Here we collect 10 tin vacancies and list their outward shift of the neighbours and defect formation energy. All values were calculated with PBEsol, using the unnamed code.

```
crystal      crystal structure                                                                                defect  mean outward shift of neighbours (Å)  defect formation energy (eV)
CuAuSn2                   P3m1                                            Sn vacancy (site 2 of 6), cell of 35 atoms                                −0.050                           1.4
Ca3SnO                   Pm-3m                                                          Sn vacancy, cell of 34 atoms                                 0.053                           4.2
Cd2Sn2Sb3P                  C2                                                          Sn vacancy, cell of 31 atoms                                −0.689                           1.1
CuAgHgSnTe4                I-4                                                          Sn vacancy, cell of 31 atoms                                −0.360                           2.2
FeCu2SnSe4               I-42m                                                          Sn vacancy, cell of 31 atoms                                −0.090                           1.8
Cu5AgSn2                  Pmm2                                            Sn vacancy (site 1 of 2), cell of 31 atoms                                −0.111                           1.8
EuSn3               Cu3Au type                                            Sn vacancy (site 2 of 2), cell of 31 atoms                                −0.033                           0.4
Sn3Pb3Se5S                P3m1                                            Sn vacancy (site 2 of 3), cell of 35 atoms                                 0.112                           1.2
SnC                     P6_3mc  Sn vacancy (site 1 of 2), +0.8% biaxial strain in the (0001) plane, cell of 31 atoms                                 0.211                           6.2
CdCu2SnSe4               I-42m                                                          Sn vacancy, cell of 31 atoms                                −0.256                           2.9
```

Sorting the table by defect formation energy does not put the outward shift of the neighbours in any recognisable order. Of all the crystals listed, the Sn vacancy in SnC has the largest outward shift of the neighbours (0.211 Å) and the Sn vacancy in Cd2Sn2Sb3P the smallest (−0.689 Å). The defect energies assume neutral defects and atoms exchanged with the pure elements.